We calculated work function, density of states near the Fermi level and mean nearest-neighbour distance for 19 single layers that contain sulfur with PBE, using SIESTA 5.4.2. The table gives the results.

\begin{tabular}{lrrr}
\hline
crystal & work function (eV) & DOS within 0.2 eV of the Fermi level (states/eV per atom) & mean nearest-neighbour distance (Å) \\
\hline
NbSnSe2S2 & 5.62 & 0.46 & 2.585 \\
TaSnSe2S2 & 5.53 & 0.42 & 2.579 \\
Ti3Se5S & 5.48 & 0.23 & 2.529 \\
TaSnS4 & 5.56 & 0.42 & 2.504 \\
NbPtSe2S2 & 5.18 & 0.52 & 2.502 \\
VSnSe3S & 5.45 & 0.47 & 2.498 \\
ZrVSe2S2 & 5.61 & 0.52 & 2.490 \\
HfVSe2S2 & 5.61 & 0.45 & 2.487 \\
ZrMoS4 & 6.19 & 0.62 & 2.471 \\
VPtSe2S2 & 5.56 & 0.41 & 2.455 \\
VSnS4 & 6.07 & 0.44 & 2.444 \\
HfVS4 & 5.96 & 0.47 & 2.443 \\
NbWS4 & 5.88 & 0.45 & 2.441 \\
WS2 & 4.94 & 0.40 & 2.430 \\
Nb2PdS6 & 5.53 & 0.17 & 2.424 \\
MoS2 & 5.09 & 0.46 & 2.423 \\
TiMo2S6 & 5.77 & 0.25 & 2.414 \\
VS2 & 5.56 & 0.49 & 2.381 \\
NiSBr & 5.28 & 0.69 & 2.319 \\
\hline
\end{tabular}

In this set, the density of states near the Fermi level does not follow the work function in any clear way. The highest density of states near the Fermi level is found for NiSBr and the lowest density of states near the Fermi level for Nb2PdS6, at 0.69 states/eV per atom and 0.17 states/eV per atom. For TaSnS4 and Nb2PdS6, the work function is nearly equal (5.56 eV, 5.53 eV), whereas the density of states near the Fermi level is clearly not (0.42 states/eV per atom, 0.17 states/eV per atom).